We calculated the energy above the bulk, mean nearest-neighbour distance and minimum direct gap of 15 sheets that contain tin with LDA. The calculations were run in CP2K 2026.2. The results are in the table.

| crystal | form | energy above the bulk (J/m²) | mean nearest-neighbour distance (Å) | minimum direct gap (eV) |
|---|---|---|---|---|
| SnSb2Te4 | 2 layers | 0.305 | 3.0322 | 0.320 |
| SnSe2 | 4 layers | 0.220 | 2.6968 | 0.864 |
| CaSnI2F2 | single layer | 0.183 | 2.6596 | 2.389 |
| SnSeS | 4 layers | 0.231 | 2.6122 | 0.947 |
| ZrSnSe3S | single layer | 0.213 | 2.5954 | 0.977 |
| Sn2SeS3 | 2 layers | 0.219 | 2.5759 | 1.056 |
| SnS2 | single layer | 0.218 | 2.5494 | 1.834 |
| TiSn2Se2S4 | single layer | 0.226 | 2.4848 | 0.560 |
| ZrTiSn2S8 | 2 layers | 0.243 | 2.4388 | 0.699 |
| SnO | 2 layers | 0.495 | 2.2073 | 2.092 |
| Sn3PbO4 | single layer | 0.486 | 2.1811 | 2.775 |
| ZnSn3O4 | 2 layers | 0.359 | 2.0849 | 1.655 |
| SnO2 | 2 layers | 0.316 | 2.0799 | 2.394 |
| MgSnO2 | single layer | 0.381 | 2.0231 | 2.262 |
| SnF4 | 4 layers | 0.523 | 1.9303 | 3.397 |

SnSb2Te4 has the largest mean nearest-neighbour distance in the table, at 3.0322 Å. SnF4 has the smallest mean nearest-neighbour distance, at 1.9303 Å. There is a trend in the table. Crystals with a higher energy above the bulk tend to have a smaller mean nearest-neighbour distance. The trend does not hold for SnSb2Te4 and SnS2. SnSb2Te4 has an energy above the bulk of 0.305 J/m² and SnS2 one of 0.218 J/m². Still, the mean nearest-neighbour distance of SnSb2Te4 is larger: 3.0322 Å against 2.5494 Å.